We calculated the maximum atomic spin moment and distance to the site's neighbours of 13 point defects in crystals that contain zirconium with PBE, using VASP, and collected the results in this table.

```
crystal,crystal structure,defect,max. spin moment of an atom (μB),mean distance to neighbours (Å)
ZrTaC2,P4/mmm,"Mn-doped, cell of 32 atoms",3.017,2.3118
ZrTiNi2O6,R3,"Li-doped, cell of 40 atoms",1.461,2.1747
ZrTiO4,P2_1,"V-doped, cell of 24 atoms",0.947,2.0561
ZrO2,P4_2/nmc,12.5% Ta,0.568,2.0000
Zr2FeB2,P4/mbm,12.5% C,0.514,1.7194
ZrTi3O8,P2/m,"N-doped, cell of 24 atoms",0.482,2.0976
ZrHf3O8,Pmm2,"N-doped, cell of 24 atoms",0.432,2.0838
ZrNi5,F-43m,20% Pd,0.317,2.4706
ZrHfO4,P-4m2,6.25% F,0.298,2.1965
ZrAlB4,Pmmm,"V-doped, +1% biaxial strain in the (001) plane, cell of 24 atoms",0.218,2.4578
ZrHfGe2O8,I-4,"Al-doped, cell of 24 atoms",0.106,1.8131
Zr3HfO8,P-4m2,16.7% Y,0.089,2.2664
ZrHfSi2O8,I-4,"Ga-doped, cell of 24 atoms",0.088,1.8602
```

At 2.4706 Å, the distance to the site's neighbours of ZrNi5 with 20% Pd is the largest distance to the site's neighbours here. The smallest distance to the site's neighbours is that of Zr2FeB2 with 12.5% C, at 1.7194 Å. For this set, the maximum atomic spin moment and the distance to the site's neighbours look largely unrelated.